### Crystals of space group P-3m1 that contain tin: formation energy and density of states near the Fermi level

For each of 15 crystals of space group P-3m1 that contain tin the table gives formation energy and density of states near the Fermi level from PBE calculations run in VASP.

```
crystal,formation energy (eV/atom),DOS within 0.2 eV of the Fermi level (states/eV per atom)
NbSn2O6,-1.756,0.3
ZnCu2SnO4,-0.839,0.6
Cu2GeSnO4,-0.830,0.3
Au2PtSnO4,-0.452,0.3
CuPd3Sn4,-0.383,0.4
NiPdSn2,-0.370,0.5
AuRhSn2,-0.331,0.5
CuPdSn2,-0.267,0.4
CuAu3Sn4,-0.158,0.4
CoNi2Sn6,-0.143,0.5
CuAuSn2,-0.120,0.3
CdAuSn2,-0.094,0.4
InAuSn2,-0.082,0.4
CuAg3Sn4,0.017,0.4
CuAg2AuSn2,0.087,0.3
```

The table shows no clear relation between density of states near the Fermi level and formation energy.